Calculated density of states near the Fermi level and work function of films that contain lead

For 12 films that contain lead, the density of states near the Fermi level and work function were calculated with r2SCAN. The calculations were run in VASP, and the results are collected in the table below. The structures were not relaxed at the level used here. They were relaxed beforehand with PBE.

```
crystal          crystal structure                     film  DOS within 0.2 eV of the Fermi level (states/eV per atom)  work function (eV)
GePb(110)              zinc blende                    6.8 Å                                                      0.376                 4.7
SrMnPbO4(001)                    –  12 Å, Pb at the surface                                                      0.088                 4.5
WPb2(0001)                  P6_222                   12.7 Å                                                      0.665                 4.2
RhPb2(101)                  I4/mcm                    4.5 Å                                                      0.764                 4.1
Y3Ga4Pb2(11-20)                  –  13 Å, Pb at the surface                                                      0.415                 4.0
PdPb2(101)                  I4/mcm                    6.8 Å                                                      0.748                 4.0
AgPb(110)                CsCl type                   12.9 Å                                                      0.372                 4.0
Pt3PbSb2(10-10)                  –  11 Å, Pb at the surface                                                      0.451                 3.9
CaTiBePb2(100)              P4/nmm                    4.5 Å                                                      0.591                 3.8
Na3HgPb2(001)                    –   8 Å, Pb at the surface                                                      0.353                 3.4
Na2CdPb(110)                 F-43m                    5.3 Å                                                      0.161                 2.7
SrPb(010)                     Cmcm                    6.2 Å                                                      0.378                 2.2
```

No clear trend connects the density of states near the Fermi level with the work function here. The density of states near the Fermi level ranges from 0.088 states/eV per atom for SrMnPbO4(001) to 0.764 states/eV per atom for RhPb2(101). With densities of states near the Fermi level of 0.376 states/eV per atom and 0.378 states/eV per atom, GePb(110) and SrPb(010) are close in density of states near the Fermi level. In work function they are far apart, at 4.7 eV and 2.2 eV.